Tabulated density and mean nearest-neighbour distance of crystals that contain aluminium

The table below lists the density and mean nearest-neighbour distance of 10 crystals that contain aluminium, calculated with PET-OMAD-S in UPET. The mean atomic mass follows from the chemical formula, so it does not depend on the calculations.

```
crystal              mean atomic mass (u)  density (g/cm³)  mean nearest-neighbour distance (Å)
AlSb (R-3m)                          74.4            5.565                                 3.08
K2AlInTe4 (I-42m)                    91.3            4.708                                 2.90
BaAlSi (P-6m2)                       64.1            3.963                                 2.83
NaAlTe2 (I4/mcm)                     76.3            4.523                                 2.83
AlAgTe2 (I-42d)                      97.5            5.395                                 2.66
Al3InSb2As2 (P-4m2)                  73.6            4.487                                 2.57
AlInS3 (R3c)                         47.6            4.101                                 2.42
Al3In2N5 (R-3m)                      38.1            6.346                                 2.11
Al2O3 (Fdd2)                         20.4            4.042                                 1.82
ScAlBN3 (P3m1)                       20.8            3.410                                 1.76
```

In general, a higher mean atomic mass goes with a larger mean nearest-neighbour distance, although the trend is not strict. AlAgTe2 and AlSb run against this tendency. AlAgTe2 has the higher mean atomic mass of the two (97.5 u and 74.4 u), while its mean nearest-neighbour distance is smaller (2.66 Å and 3.08 Å). Among these crystals, AlSb has the largest mean nearest-neighbour distance, at 3.08 Å, and ScAlBN3 the smallest, at 1.76 Å.